### Calculated mean nearest-neighbour distance, density and formation energy for crystals of four elements

Below are the calculated mean nearest-neighbour distance, density and formation energy of 13 crystals of four elements. The calculations used PBEsol as implemented in SIESTA 5.4.2. The mean atomic mass in the table comes from the formula of each crystal rather than from the calculations.

| crystal | mean nearest-neighbour distance (Å) | mean atomic mass (u) | density (g/cm³) | formation energy (eV/atom) |
|---|---|---|---|---|
| InGaZnO4 (Imma) | 2.03 | 45 | 6.366 | −1.73 |
| LaAl2BiO6 (Fm-3m) | 2.04 | 50 | 7.707 | −2.94 |
| CoPdSeO (R3m) | 2.06 | 65 | 7.839 | −0.37 |
| Sr2ScVO6 (P4/mmm) | 2.07 | 37 | 4.998 | −3.13 |
| Ca2LaTaO6 (C2/m) | 2.10 | 50 | 5.850 | −3.33 |
| VW2MoC4 (Pmm2) | 2.16 | 70 | 11.663 | −0.23 |
| KLaSn2O6 (I-42m) | 2.18 | 51 | 6.295 | −2.25 |
| Zn6Cd2Se3S5 (P3m1) | 2.39 | 63 | 4.773 | −0.68 |
| AlGa4As2P3 (Cm) | 2.39 | 55 | 4.225 | −0.39 |
| Ga2InSbAs2 (Imm2) | 2.54 | 88 | 5.412 | −0.20 |
| Cu2Ag2TeSe (P4mm) | 2.67 | 92 | 8.366 | 0.03 |
| InCuAgAu (F-43m) | 2.78 | 121 | 12.167 | −0.02 |
| Cu2Ag3AuSn2 (R3m) | 2.80 | 111 | 10.659 | 0.05 |

In formation energy, the table spans from Ca2LaTaO6, at −3.33 eV/atom, up to Cu2Ag3AuSn2, at 0.05 eV/atom. In most pairs of crystals, the one with the higher formation energy also has the higher mean atomic mass. The tendency does not hold for InGaZnO4 and LaAl2BiO6. Although the formation energy of InGaZnO4 is higher (−1.73 eV/atom compared with −2.94 eV/atom), its mean atomic mass of 45 u is lower than the 50 u of LaAl2BiO6. Among the 3 crystals that contain lanthanum, the formation energy averages −2.84 eV/atom. For the remaining crystals, the average is −0.67 eV/atom.